**Crystals of space group P-4m2: bulk modulus and transverse speed of sound**

For 7 crystals of space group P-4m2, the table gives the bulk modulus and transverse speed of sound, as calculated with PBE+D3 in SIESTA.

\begin{tabular}{lrr}
\hline
crystal & bulk modulus (GPa) & transverse speed of sound (km/s) \\
\hline
HgCdTe2 & 51 & 1.4 \\
CdHgS2 & 69 & 1.5 \\
MgHgS2 & 60 & 1.7 \\
GaAlSb2 & 53 & 2.6 \\
AlInAs2 & 62 & 2.6 \\
GaInP2 & 69 & 3.0 \\
Ga2AsP & 70 & 3.1 \\
\hline
\end{tabular}

Transverse speed of sound and bulk modulus mostly rise together: a higher transverse speed of sound usually means a higher bulk modulus. This does not hold for GaAlSb2 and CdHgS2. The transverse speed of sound of GaAlSb2, 2.6 km/s, exceeds the 1.5 km/s of CdHgS2, but the bulk modulus of GaAlSb2 is lower: 53 GPa against 69 GPa. Bulk modulus: maximum 70 GPa (Ga2AsP), minimum 51 GPa (HgCdTe2).